For 8 crystals that contain aluminium, the formation energy and band gap were calculated with PBEsol. The calculations were run in VASP 6.6.1, and the results are collected in the table below. Mean atomic masses are taken from the formula of each crystal.

```
crystal              formation energy (eV/atom)  mean atomic mass (u)  band gap (eV)
Sc6Al3InN10 (Pm)                         -1.571                  30.3            0.7
ScAl2BN4 (P3m1)                          -1.167                  20.7            2.3
Ta2AlN3 (P-6)                            -1.036                  71.8            0.0
Al3InN4 (I4/mmm)                         -0.830                  31.5            2.2
AlGaFe2Co4 (P4/mmm)                      -0.300                  55.5            0.0
Al6Cu2Ir (P2/m)                          -0.245                  53.5            0.0
Al2B3As2P3 (Cm)                          -0.160                  32.9            0.2
Li4AlCu2Ag (R-3m)                        -0.038                  36.2            0.0
```

Averaged over the 4 crystals that contain nitrogen, the band gap is 1.3 eV. The remaining crystals average 0.1 eV. Crystals with a larger band gap tend to have a lower mean atomic mass. The tendency does not hold for Al3InN4 and Sc6Al3InN10. Of the two, Al3InN4 has the larger band gap, at 2.2 eV compared with 0.7 eV. Its mean atomic mass, however, is higher: 31.5 u compared with 30.3 u.

PBEsol usually gives band gaps that are smaller than those measured.